Listed below are the density of states near the Fermi level and Fermi velocity of 14 crystals that contain aluminium, as obtained from calculations at the LDA level with FLEUR. The geometries were taken from an earlier relaxation with PBEsol. The mean atomic mass requires no calculation of the kind reported here, since it is fixed by the chemical formula.

| crystal | structure | DOS within 0.2 eV of the Fermi level (states/eV per atom) | mean atomic mass (u) | mean Fermi velocity (×10⁵ m/s) |
|---|---|---|---|---|
| TiAl2W | Pmmm | 0.527 | 71.42 | 4.158 |
| AlCo | P4/nmm | 1.073 | 42.96 | 2.106 |
| Li2AlAg | F-43m | 0.323 | 37.18 | 9.901 |
| LiAl2Pt | Heusler | 0.240 | 64.00 | 10.022 |
| Al3Cu | P4/mmm | 0.294 | 36.12 | 11.182 |
| ZnAlGe | P4mm | 0.391 | 55.00 | 11.152 |
| AlGaNi2 | Heusler | 0.414 | 53.52 | 7.338 |
| AlNiCu2 | P2/m | 0.442 | 53.19 | 5.507 |
| Al3Co | Imm2 | 0.347 | 34.97 | 4.562 |
| AlCuIr | half-Heusler | 0.445 | 94.25 | 4.965 |
| AlCu | P4/mmm | 0.304 | 45.26 | 9.298 |
| Al2CoAg | P4mm | 0.557 | 55.19 | 3.748 |
| AlNiCu2 | F-43m | 0.390 | 53.19 | 8.320 |
| AlPt3 | Cu3Au type | 0.656 | 153.06 | 3.866 |

The highest density of states near the Fermi level in the table belongs to AlCo, with 1.073 states/eV per atom. At the other end of the range lies LiAl2Pt, with 0.240 states/eV per atom. For most pairs of crystals in the table, the one with the higher density of states near the Fermi level has the lower Fermi velocity. ZnAlGe and AlCu go against this tendency. ZnAlGe has the higher density of states near the Fermi level of the two (0.391 states/eV per atom against 0.304 states/eV per atom). Yet its Fermi velocity is higher: 11.152 ×10⁵ m/s against 9.298 ×10⁵ m/s.